# Surface energy and minimum direct gap in films that contain hydrogen

For 13 films that contain hydrogen, we calculated the surface energy and minimum direct gap with PBEsol, using the unnamed code. The results are collected in the table that follows.

| crystal | crystal structure | film | surface energy (J/m²) | minimum direct gap (eV) |
|---|---|---|---|---|
| MgH2(001) | rutile | 18.0 Å | 0.786 | 3.9 |
| Li2HIO(001) | Pnma | 9.7 Å | 0.223 | 3.8 |
| Li2HCl(10-10) | R-3m | 5.8 Å | 0.216 | 3.8 |
| CdHClO(11-20) | P6_3mc | 7.3 Å | 0.397 | 3.0 |
| NaHO(010) | P2_1/m | 10.1 Å | 0.409 | 2.8 |
| LiH(110) | rock salt | 4.2 Å | 0.858 | 2.7 |
| HC2N3(110) | Cmc2_1 | 3.9 Å | 0.426 | 2.7 |
| Cs2PtH3F3(110) | Fmm2 | 12.4 Å | 0.150 | 2.5 |
| Li4HN(110) | I4_1/a | 5.1 Å | 0.879 | 1.6 |
| RbGaSbH(11-20) | P3m1 | 8.7 Å | 0.410 | 1.6 |
| LaH3(110) | Fm-3m | 5.8 Å | 0.967 | 0.9 |
| ScZn2Te3H(11-20) | P-6m2 | 3.9 Å | 0.180 | 0.7 |
| SrCdSnH2(11-20) | P3m1 | 7.1 Å | 0.611 | 0.7 |

The 3 crystals that contain oxygen have a mean minimum direct gap of 3.2 eV, while the rest average 2.1 eV. The surface energy does not appear to follow the minimum direct gap in any clear way for this set of crystals.